On the Fermi velocity and density of states near the Fermi level of crystals that contain aluminium

For 14 crystals that contain aluminium, Fermi velocity and density of states near the Fermi level were calculated with PBEsol in SIESTA 5.4.2 and are tabulated below. Relaxation of the structures was done earlier with PBE.

| crystal | mean Fermi velocity (×10⁵ m/s) | DOS within 0.2 eV of the Fermi level (states/eV per atom) |
|---|---|---|
| LiAl2Ni (Heusler) | 9.222 | 0.3 |
| Al2NiPt (Pmmm) | 7.479 | 0.4 |
| AlCuAgPt (Pmmm) | 7.084 | 0.4 |
| Al2NiCu (Imm2) | 6.522 | 0.4 |
| AlRh (CsCl type) | 5.529 | 0.3 |
| AlRh (C2/m) | 5.060 | 0.5 |
| AlNi2Sb (P4mm) | 4.875 | 0.4 |
| Al2CoCu (P4/mmm) | 4.845 | 0.5 |
| Al2CoRu (P4/mmm) | 3.835 | 0.6 |
| AlCoCu (half-Heusler) | 2.601 | 1.0 |
| LuHfNbAl (Pmm2) | 2.546 | 1.3 |
| AlFeNiRu (F-43m) | 2.450 | 0.8 |
| NbMn2Al (Heusler) | 2.279 | 0.8 |
| Mn3Al (Fm-3m) | 1.610 | 1.5 |

A higher Fermi velocity mostly goes with a lower density of states near the Fermi level. An exception: Al2NiPt has the higher Fermi velocity (7.479 ×10⁵ m/s against 5.529 ×10⁵ m/s for AlRh (CsCl type)) but a higher density of states near the Fermi level (0.4 states/eV per atom against 0.3 states/eV per atom). In a further exception, the Fermi velocity of LuHfNbAl is higher than that of NbMn2Al, 2.546 ×10⁵ m/s against 2.279 ×10⁵ m/s, while its density of states near the Fermi level is higher, 1.3 states/eV per atom against 0.8 states/eV per atom. LiAl2Ni shows the highest Fermi velocity here (9.222 ×10⁵ m/s), while Mn3Al shows the lowest (1.610 ×10⁵ m/s). Mean Fermi velocity: 6.110 ×10⁵ m/s for the 5 crystals that contain nickel, 3.932 ×10⁵ m/s for the others.